The table holds calculated formation energies of 12 crystals that contain gallium. Method: PBEsol. Program: Quantum ESPRESSO 7.5. The column for mean atomic mass is not a result of the calculations. It is taken from the formula.

| crystal | structure | formation energy (eV/atom) | mean atomic mass (u) |
|---|---|---|---|
| GaIn6As5P2 | R3m | −0.2027 | 85.4 |
| Al2Ga4As3N3 | P3m1 | −0.2424 | 50.0 |
| Sc5GaN6 | P4/mmm | −1.7553 | 31.5 |
| Sc3GaIn2N6 | Cm | −0.9858 | 43.2 |
| ZnGa4As4S | R3m | −0.3928 | 67.6 |
| Ti2GaN | P6_3/mmc | −1.3629 | 44.9 |
| GaIn2Sb3 | Pm | −0.0751 | 110.8 |
| Sc3GaIn2N6 | P2/m | −0.9718 | 43.2 |
| Ga2Sb2As3P | Cm | −0.0608 | 79.8 |
| GaAu5 | R32 | −0.0703 | 175.8 |
| Al2GaIn5Sb2As6 | Pm | −0.1814 | 86.9 |
| NaGaS2 | I4/mcm | −0.9496 | 39.2 |

Ga2Sb2As3P has the highest formation energy in the table, −0.0608 eV/atom. The lowest formation energy belongs to Sc5GaN6, with −1.7553 eV/atom. A higher formation energy mostly goes with a higher mean atomic mass. NaGaS2 does not follow this. Its formation energy is higher than that of Ti2GaN, −0.9496 eV/atom against −1.3629 eV/atom. Yet its mean atomic mass is lower: 39.2 u against 44.9 u. Ga2Sb2As3P and GaIn2Sb3 likewise do not follow the tendency. For Ga2Sb2As3P, the formation energy is −0.0608 eV/atom. For GaIn2Sb3, it is −0.0751 eV/atom. The mean atomic mass is 79.8 u for Ga2Sb2As3P and 110.8 u for GaIn2Sb3. So Ga2Sb2As3P has the higher formation energy, but its mean atomic mass is lower. 3 crystals contain scandium. Their mean formation energy is −1.2376 eV/atom. For the others it is −0.3931 eV/atom. Limitation: the calculations do not establish that each crystal can be made. Some are purely hypothetical.